Listed below are 9 crystals that contain ruthenium together with their bulk modulus, Young's modulus and transverse speed of sound. All values were calculated with PBEsol using the unnamed code.

```
crystal            bulk modulus (GPa)  Young's modulus (GPa)  transverse speed of sound (km/s)
NbAl2Ru3 (P4/mmm)               229.6                  295.5                             3.598
Al4RhRu3 (Im-3m)                218.1                  292.2                             3.756
Al4NiIr2Ru (Pmmm)               220.7                  310.0                             3.419
Sc4AlRu3 (Im-3m)                137.2                  159.2                             3.083
CuRu5 (P-6m2)                   298.0                  391.3                             3.570
HfRuWC (P-6m2)                  265.4                  314.2                             2.878
Ru8SiGe7 (R3)                   200.2                  237.9                             3.020
Ti2RuSi2 (P4/mbm)               185.9                  269.9                             4.271
TiAlIrRu (P4mm)                 238.8                  297.3                             3.223
```

In general, the Young's modulus is higher where the bulk modulus is higher. An exception is found for NbAl2Ru3 and Al4NiIr2Ru: the bulk modulus of NbAl2Ru3 is higher (229.6 GPa against 220.7 GPa), yet its Young's modulus is lower (295.5 GPa against 310.0 GPa). The Young's modulus of CuRu5, 391.3 GPa, is the highest value in the table. At the other end, 159.2 GPa is obtained for Sc4AlRu3.